Density, lattice parameter a and Fermi velocity across crystals of space group F-43m

For 6 crystals of space group F-43m, density, lattice parameter a and Fermi velocity were calculated with revPBE using SIESTA. The results are tabulated below. The mean atomic mass column follows directly from each formula and was not calculated.

```
crystal   mean atomic mass (u)  density (g/cm³)   a (Å)  mean Fermi velocity (×10⁵ m/s)
AlAgPtRu                 107.8           11.540  6.2834                           3.276
AlNiAgPt                  97.2           10.843  6.1976                           5.612
Zn2CdPb                  112.6            8.172  7.1536                           9.642
AlCu2Ru                   63.8            8.016  5.9573                           4.886
AlNiCu2                   53.2            7.122  5.8327                           7.828
LaMgAlAu                  96.8            6.786  7.2366                           6.745
```

LaMgAlAu has the largest lattice parameter a in the table, 7.2366 Å. The smallest lattice parameter a, 5.8327 Å, belongs to AlNiCu2. Crystals with a higher mean atomic mass mostly have a larger lattice parameter a. The trend does not hold for AlAgPtRu and LaMgAlAu. With 107.8 u against 96.8 u, the mean atomic mass of AlAgPtRu is higher, while its lattice parameter a, 6.2834 Å against 7.2366 Å, is smaller.